## Crystals that contain gold and their volume per atom, formation energy and density

We calculated the volume per atom, formation energy and density of 12 crystals that contain gold. The method was HSE06. The calculations ran in the unnamed plane-wave code. The mean atomic mass was not calculated. It is taken from the formula.

| crystal | mean atomic mass (u) | volume per atom (Å³) | formation energy (eV/atom) | density (g/cm³) |
|---|---|---|---|---|
| AlAuS2 (P3m1) | 72.02 | 18.14 | -0.662 | 6.592 |
| InAuO2 (P6_3/mmc) | 85.95 | 14.74 | -0.999 | 9.679 |
| GaInAu2S4 (I-4) | 88.34 | 22.72 | -0.416 | 6.456 |
| Al2AgAu (P-1) | 89.70 | 17.01 | -0.230 | 8.758 |
| Al2AuPt (P2_1/c) | 111.50 | 16.32 | -0.791 | 11.345 |
| InNiAuSn (P3m1) | 122.30 | 19.57 | -0.224 | 10.375 |
| In7Au4Sn (P-43m) | 142.53 | 23.86 | -0.252 | 9.921 |
| In2Au2SnSb (P-4m2) | 144.01 | 24.82 | -0.128 | 9.633 |
| In2Au2SnSb (R3m) | 144.01 | 24.83 | -0.125 | 9.629 |
| InAu3 (I4/mmm) | 176.43 | 18.39 | -0.146 | 15.927 |
| ScAu7Pt (Imm2) | 179.87 | 17.45 | -0.311 | 17.120 |
| Au8Sn (I4/mmm) | 188.27 | 18.13 | -0.013 | 17.243 |

Au8Sn has the highest formation energy, with -0.013 eV/atom. InAuO2 has the lowest, with -0.999 eV/atom. Crystals with a higher formation energy mostly have a higher mean atomic mass as well. Not every pair follows the trend. For InNiAuSn, the formation energy is -0.224 eV/atom and the mean atomic mass is 122.30 u. For ScAu7Pt, they are -0.311 eV/atom and 179.87 u. So InNiAuSn has the higher formation energy but the lower mean atomic mass. Split the table into two groups. The 5 crystals that contain tin have a mean formation energy of -0.148 eV/atom. The rest have a mean of -0.508 eV/atom.